### Results for crystals of space group P4mm, formation energy and mean nearest-neighbour distance

Here are calculated values for 12 crystals of space group P4mm, covering formation energy and mean nearest-neighbour distance, obtained with SCAN using VASP. The mean atomic mass given in the table is derived from the formula alone.

```
crystal,mean atomic mass (u),formation energy (eV/atom),mean nearest-neighbour distance (Å)
KNbO3,36,-2.727,2.113
ZrTiSn2O6,47,-2.583,2.024
MgHfO3,50,-3.196,1.993
HfGeO3,60,-2.550,2.036
PbTiO3,61,-2.611,2.002
SrHfO3,63,-3.733,2.205
HfSnO3,69,-2.743,2.079
NbWSi2Ge2,80,-0.225,2.651
WMoSi2Ge2,80,-0.197,2.605
BaPd2AsP,91,-0.877,2.632
TaWSi2Ge2,94,-0.172,2.645
BaPd2SbP,101,-0.814,2.683
```

The formation energy is highest for TaWSi2Ge2, at -0.172 eV/atom, and lowest for SrHfO3, at -3.733 eV/atom. On the whole, a higher formation energy goes along with a larger mean nearest-neighbour distance in this set. This does not hold for ZrTiSn2O6 and SrHfO3: the formation energy of ZrTiSn2O6 is higher (-2.583 eV/atom compared with -3.733 eV/atom), but its mean nearest-neighbour distance is smaller, 2.024 Å against 2.205 Å. Taking only the 7 crystals that contain oxygen, the average formation energy is -2.878 eV/atom, compared with -0.457 eV/atom for those that do not.